## Computed net spin moments per atom for a set of crystals that contain cobalt

For 6 crystals that contain cobalt I computed the net spin moments per atom with r2SCAN in VASP 6.6.1. The table gives the results. I used structures that had been relaxed beforehand with PBEsol. I list the mean atomic mass for reference. It comes from the formula, not from the calculations.

| crystal | structure | net moment per atom (μB) | mean atomic mass (u) |
|---|---|---|---|
| MnCoPt | I4mm | 0.00 | 103.0 |
| CoCu3 | C2/m | 0.45 | 62.4 |
| CoPtB | Ima2 | 0.51 | 88.3 |
| CoCu | CsCl type | 0.87 | 61.2 |
| Co6NiPt | P-6m2 | 1.48 | 75.9 |
| Fe3Co2Ni | P2/m | 2.17 | 57.3 |

- The net spin moment per atom ranges from 0.00 μB for MnCoPt to 2.17 μB for Fe3Co2Ni.
- As a tendency, the crystals whose mean atomic mass is higher have a smaller net spin moment per atom.
- Compared with CoCu3, CoPtB has a higher mean atomic mass (88.3 u against 62.4 u) and still a net spin moment per atom that is larger (0.51 μB against 0.45 μB).